Using VASP, the electron affinity, minimum direct gap and ionisation energy of 10 films that contain tellurium were calculated with PBE. The results are tabulated below. The geometries used here were obtained from an earlier relaxation with LDA.

| crystal | crystal structure | film | electron affinity (eV) | minimum direct gap (eV) | ionisation energy (eV) |
|---|---|---|---|---|---|
| Ge2SnTe2Se(11-20) | P3m1 | 8.3 Å | 4.0 | 0.7 | 4.6 |
| PbTe(110) | rock salt | 13.5 Å | 3.9 | 0.8 | 4.6 |
| InTlTe2(101) | I4/mcm | 5.4 Å | 3.9 | 1.0 | 4.8 |
| MgSnTeS(11-20) | R3m | 10.1 Å | 3.8 | 0.6 | 4.4 |
| Pb2TeSe(11-20) | R-3m | 8.8 Å | 3.8 | 0.9 | 4.7 |
| InCuTe2(110) | I-42d | 8.7 Å | 3.8 | 0.9 | 4.6 |
| SnPb2TeSe2(110) | I4/mmm | 9.2 Å | 3.7 | 0.3 | 3.9 |
| Pb3TeSeS(11-20) | P3m1 | 8.6 Å | 3.6 | 1.1 | 4.6 |
| ZnHg4Te5(100) | Imm2 | 4.5 Å | 3.4 | 1.5 | 4.9 |
| Cs2TeCl6(111) | Fm-3m | 11.6 Å | 3.4 | 2.7 | 5.9 |

Crystals with a higher ionisation energy mostly have a larger minimum direct gap as well. An exception is seen for Pb2TeSe(11-20) and Pb3TeSeS(11-20): Pb2TeSe(11-20) has the higher ionisation energy of the two (4.7 eV against 4.6 eV), yet its minimum direct gap is smaller (0.9 eV against 1.1 eV). The 3 crystals that contain tin have a mean minimum direct gap of 0.5 eV, against 1.3 eV for the remaining crystals. The largest minimum direct gap in the table is found for Cs2TeCl6(111) (2.7 eV), the smallest for SnPb2TeSe2(110) (0.3 eV).